Calculated electron affinity and band gap for films with (0001) faces

Here are the electron affinity and band gap I got for 7 films with (0001) faces. All values were calculated in VASP 6.6.1 with r2SCAN+rVV10. The geometries came from an earlier relaxation with r2SCAN.

| crystal | crystal structure | film | electron affinity (eV) | band gap (eV) |
|---|---|---|---|---|
| Sn3N4(0001) | P6_3/m | 8.6 Å | 5.647 | 0.298 |
| Lu2S3(0001) | R-3c | 12.0 Å | 4.855 | 2.667 |
| In2O3(0001) | R-3c | 7.4 Å | 4.695 | 2.059 |
| SiO2(0001) | P3_221 | 9.1 Å | 4.341 | 4.362 |
| Ga2O3(0001) | R-3c | 4.5 Å | 3.485 | 2.848 |
| BeF2(0001) | P3_121 | 8.7 Å | 2.232 | 7.926 |
| LaOF(0001) | R-3m | 13.4 Å | 1.389 | 4.445 |

The electron affinity and the band gap tended to move in opposite directions: where the electron affinity was larger, the band gap was mostly smaller. This did not hold for Lu2S3(0001) compared with In2O3(0001). With a larger electron affinity of 4.855 eV against 4.695 eV, Lu2S3(0001) still had a larger band gap, 2.667 eV against 2.059 eV. In terms of band gap, BeF2(0001) was at the top with 7.926 eV and Sn3N4(0001) at the bottom with 0.298 eV.